The mean nearest-neighbour distance and density shown here for 6 crystals that contain mercury come from r2SCAN-L calculations run in VASP. Unlike the other columns, the mean atomic mass is simply worked out from each formula.

| crystal | structure | mean nearest-neighbour distance (Å) | mean atomic mass (u) | density (g/cm³) |
|---|---|---|---|---|
| AlHg2 | I4/mmm | 3.0827 | 142.72 | 10.4 |
| HgTe | zinc blende | 2.8712 | 164.09 | 7.5 |
| MgHgTe2 | I-42d | 2.8038 | 120.02 | 5.7 |
| HgS | rock salt | 2.7829 | 116.33 | 9.0 |
| Hg3TeS2 | P3m1 | 2.6266 | 132.25 | 7.4 |
| MgHgS2 | I-42d | 2.4716 | 72.25 | 4.9 |

AlHg2 comes out on top for mean nearest-neighbour distance with 3.0827 Å, while MgHgS2 sits at the bottom with 2.4716 Å. The mean nearest-neighbour distance and the mean atomic mass mostly move together, so a larger mean nearest-neighbour distance usually means a higher mean atomic mass. Compare AlHg2 with HgTe. Although the mean nearest-neighbour distance of AlHg2 is larger (3.0827 Å against 2.8712 Å), its mean atomic mass is lower, at 142.72 u against 164.09 u.